Distance to the site's neighbours and change in volume per atom of point defects in crystals that contain tellurium

Calculations with PBEsol in CP2K 2026.2 provide the distance to the site's neighbours and change in volume per atom of 13 point defects in crystals that contain tellurium, which are given in the table below.

| crystal | crystal structure | defect | mean distance to neighbours (Å) | change in volume (%) |
|---|---|---|---|---|
| PdTe2 | CdI2 type | Pt-doped, cell of 27 atoms | 2.7118 | 0.21 |
| ZnCdTe2 | P3m1 | 5.56% As | 2.4727 | -1.52 |
| CdHgTeSe | Pmm2 | 12.5% Sb | 2.7508 | -0.19 |
| CdHgTeS | P-4m2 | 25% Ga | 2.5195 | -1.16 |
| CdTe | wurtzite | 12.5% Ge | 2.6495 | -2.64 |
| HgTe | zinc blende | 25% I | 3.1123 | 7.18 |
| Hf2Sn2TeS7 | Cm | Sc-doped, cell of 24 atoms | 2.5566 | -0.85 |
| Sn2Pb4Te5Se | P3m1 | Au-doped, cell of 36 atoms | 3.0330 | -1.53 |
| Cd2TeSe | R3m | 25% P | 2.5162 | -4.46 |
| Ge5SnTe4Se2 | Cm | 20% C | 2.8824 | -4.88 |
| Zn5TeS4 | I-4m2 | 25% I | 2.8977 | 14.71 |
| CdHg2Te3 | C2 | 16.7% Bi | 2.8838 | -1.26 |
| SnPbTeS | R3m | As-doped, cell of 28 atoms | 2.9913 | -2.66 |

HgTe with 25% I shows the largest distance to the site's neighbours in the table (3.1123 Å), while the smallest belongs to ZnCdTe2 with 5.56% As (2.4727 Å). The distance to the site's neighbours does not follow the change in volume per atom in any evident way here. Averaged over the 6 crystals that contain cadmium, the distance to the site's neighbours is 2.6321 Å. For the remaining crystals the mean is 2.8836 Å. With change in volume per atom values of -1.52 % and -1.53 %, ZnCdTe2 with 5.56% As and Au-doped Sn2Pb4Te5Se are close in this respect. Their distances to the site's neighbours, 2.4727 Å and 3.0330 Å, are not.